## Calculated net spin moments per atom of crystals of three elements

The table gives the net spin moments per atom calculated for 11 crystals of three elements. The calculations were performed with CP2K 2026.2 at the LDA level. All calculations were performed on geometries previously relaxed with PBE+D3(BJ). No calculation is involved in the mean atomic mass, which is fixed by the formula of each compound.

```
crystal   structure  mean atomic mass (u)  net moment per atom (μB)
VOF            Pmmn                    29                       0.7
VSnS4         P-3m1                    50                       0.2
Fe2PBr         P4mm                    56                       1.2
Fe2AsI         P4mm                    78                       1.2
MoSbF         P-6m2                    79                       0.0
VTeSe         P-3m1                    86                       0.3
CrSiTe3         R-3                    93                       0.6
CrGeTe3         R-3                   101                       0.6
VSbTe4        P-6m2                   114                       0.1
MnPbI4         R-3m                   128                       0.8
MnBi2Te4       R-3m                   140                       0.7
```

A mean net spin moment per atom of 0.3 μB is obtained for the 4 crystals that contain vanadium, and one of 0.7 μB for the remaining crystals. Within this set, the net spin moment per atom and the mean atomic mass appear to be unrelated.